Crystals of two elements, computed volume per atom, effective hole mass and density

6 crystals of two elements are listed below with their volume per atom, effective hole mass and density. All values were calculated with vdW-DF-cx in SIESTA.

| crystal | structure | volume per atom (Å³) | hole mass (mₑ) | density (g/cm³) |
|---|---|---|---|---|
| Na3P | P6_3/mmc | 23.9 | 0.254 | 1.734 |
| NaBr | rock salt | 27.0 | 1.035 | 3.163 |
| BN | wurtzite | 6.0 | 0.694 | 3.444 |
| ZrSe2 | P4_2/nmc | 23.9 | 0.275 | 5.777 |
| Ga3Fe | P4_2/mnm | 15.8 | 1.270 | 6.949 |
| PbF2 | Pnma | 16.0 | 1.614 | 8.485 |

Where the effective hole mass is larger, the density is usually higher too. One case against the trend: for NaBr the effective hole mass is 1.035 mₑ and the density is 3.163 g/cm³, for ZrSe2 the effective hole mass is 0.275 mₑ and the density is 5.777 g/cm³. The larger effective hole mass here comes with the lower density.